**Calculated degree of spin polarisation near the Fermi level, maximum atomic spin moment and density of states near the Fermi level of crystals that contain cobalt**

The table below gives the degree of spin polarisation near the Fermi level, maximum atomic spin moment and density of states near the Fermi level of 18 crystals that contain cobalt, as calculated with r2SCAN in VASP. Before these calculations, the structures were relaxed with PBEsol. No calculation was needed for the mean atomic mass, since it follows from the formula.

```
crystal     structure  degree of spin polarisation (%)  mean atomic mass (u)  max. spin moment of an atom (μB)  DOS within 0.2 eV of the Fermi level (states/eV per atom)
LaCoAuGe2       I-4m2                             2.11                   108                              1.70                                                      0.298
Al4CoNiPt2       I4mm                             5.79                    77                              1.11                                                      0.348
FeCo2Sn3         Cmmm                             7.67                    88                              2.51                                                      0.549
CoIr5Si2Ge         Pm                             8.11                   128                              1.44                                                      0.531
LaCoPtSi2       I-4m2                            16.41                    90                              1.25                                                      0.453
CoNiSi2          Pmm2                            27.59                    43                              0.54                                                      0.240
Al4CoNiIr2     P4/mmm                            32.03                    76                              0.91                                                      0.333
CoNi2Mo2         I4mm                            39.31                    74                              1.54                                                      0.810
Co2NiIr        P2_1/m                            43.52                    92                              1.96                                                      0.893
Co5Ni2Pt3        P3m1                            53.05                   100                              2.07                                                      0.735
FeCoB2         P2_1/m                            58.31                    34                              1.55                                                      0.463
Fe2CoPt          Cmcm                            59.50                    91                              3.01                                                      0.619
MnCo2Pd5           Pm                            59.58                    88                              3.96                                                      0.656
Co5Ir            C2/m                            59.93                    81                              1.92                                                      0.897
Ti3Co5          Im-3m                            62.69                    55                              1.78                                                      0.606
Co7Rh            Fmmm                            69.02                    64                              1.94                                                      0.773
MnCoNi2         F-43m                            70.02                    58                              3.48                                                      0.910
CoNi2        fluorite                            85.21                    59                              2.06                                                      1.576
```

A tendency can be seen for the density of states near the Fermi level to be higher where the degree of spin polarisation near the Fermi level is higher. This does not hold for Ti3Co5 and Co2NiIr. The degree of spin polarisation near the Fermi level of Ti3Co5 is higher (62.69 % against 43.52 %), but its density of states near the Fermi level is lower, at 0.606 states/eV per atom against 0.893 states/eV per atom.